**Crystals that contain gallium: calculated effective hole mass and volume per atom**

Collected here are the effective hole mass and volume per atom of 8 crystals that contain gallium. None of the values is taken from experiment, since each was obtained in an r2SCAN+D3(BJ)-ATM calculation with the unnamed code.

```
crystal           structure  hole mass (mₑ)  volume per atom (Å³)
Ga4Te2SeS                Cm            0.35                 27.01
Ga2Cu2Se3S               C2            0.29                 20.71
Ga3InAs4              P-43m            0.10                 23.85
Sc3Al3Ga3In2BN12         P3            0.79                 11.82
YAlGaInO6                R3            2.27                 10.58
Li3Al2GaO6             C2/m            1.33                  8.19
Ga2Cu2SeS3               C2            0.40                 19.12
GaCuSeS                  Cc            0.34                 19.90
```

As a rule, though not without exceptions, the crystals with a larger volume per atom are those with a smaller effective hole mass. An exception to the trend appears when Ga4Te2SeS is compared with Ga2Cu2Se3S. The volume per atom of Ga4Te2SeS, 27.01 Å³, is larger than that of Ga2Cu2Se3S, 20.71 Å³, and still its effective hole mass is larger, 0.35 mₑ against 0.29 mₑ. Splitting the table into the 3 crystals that contain aluminium and the rest, we obtain mean volume per atom values of 10.20 Å³ and 22.12 Å³, respectively. Within the table, Ga4Te2SeS has the largest volume per atom, at 27.01 Å³, while Li3Al2GaO6 has the smallest, at 8.19 Å³.